Calculations with LDA in FLEUR provided the product of resistivity and mean free path, Drude plasma energy and density of states near the Fermi level of 8 crystals of the CsCl type, which are listed in the table below. Structural relaxation preceded these calculations and was performed with PBE.

```
crystal,resistivity × mean free path (×10⁻¹⁶ Ω m²),Drude plasma energy (eV),DOS within 0.2 eV of the Fermi level (states/eV per atom)
YZn,10.3,4.14,1.2
LuMg,10.3,4.59,1.2
GaCo,13.7,4.16,0.6
InRh,12.1,4.80,0.6
GaNi,7.2,7.06,0.5
MgPd,8.1,7.61,0.4
AlRh,17.0,4.87,0.3
MgAg,9.3,8.41,0.3
```

The density of states near the Fermi level of YZn is 1.2 states/eV per atom and that of GaCo is 0.6 states/eV per atom, a clear difference, even though their Drude plasma energy is nearly equal at 4.14 eV and 4.16 eV. A crystal with a higher Drude plasma energy usually has a lower density of states near the Fermi level, with some exceptions. One counterexample is MgPd, whose Drude plasma energy of 7.61 eV is higher than that of AlRh (4.87 eV). Its density of states near the Fermi level of 0.4 states/eV per atom is nevertheless higher than the 0.3 states/eV per atom found for AlRh.